### The formation energy, density and volume per atom of crystals that contain titanium

Calculations with PBEsol, carried out in VASP 6.6.1, provide the formation energy, density and volume per atom of the 10 crystals that contain titanium listed in the table below. The mean atomic mass listed in the table is not a result of the calculations but follows directly from the chemical formula.

| crystal | formation energy (eV/atom) | mean atomic mass (u) | density (g/cm³) | volume per atom (Å³) |
|---|---|---|---|---|
| TiIn (Pmma) | -0.15 | 81.3 | 7.256 | 18.615 |
| ZrTi2TaSi4 (Pmm2) | -0.53 | 60.0 | 6.501 | 15.333 |
| ZrTiCo4Si4 (C2/m) | -0.79 | 48.7 | 6.313 | 12.813 |
| Hf3TiC4 (P4/mmm) | -0.96 | 78.9 | 11.198 | 11.703 |
| HfTi3B8 (P6/mmm) | -1.10 | 34.0 | 6.454 | 8.760 |
| Ti3CrN4 (P-6m2) | -1.37 | 31.5 | 5.731 | 9.114 |
| Ti4AlN3 (P6_3/mmc) | -1.66 | 32.6 | 4.885 | 11.068 |
| TiNbSn2O6 (P4/mmm) | -2.19 | 47.4 | 6.307 | 12.484 |
| Hf2TiPb3O9 (Pm) | -2.57 | 78.0 | 9.559 | 13.555 |
| Ti3Zn2O8 (R-3m) | -2.57 | 31.0 | 4.632 | 11.095 |

The volume per atom ranges from 8.760 Å³ for HfTi3B8 to 18.615 Å³ for TiIn. The mean atomic mass and the volume per atom tend to increase together: crystals with a higher mean atomic mass mostly show a larger volume per atom. HfTi3B8 departs from this tendency: its mean atomic mass is higher than that of Ti3Zn2O8 (34.0 u against 31.0 u), yet its volume per atom is smaller (8.760 Å³ against 11.095 Å³). Some of the crystals considered here exist only on paper, and calculations of this kind cannot reveal which of them can be made.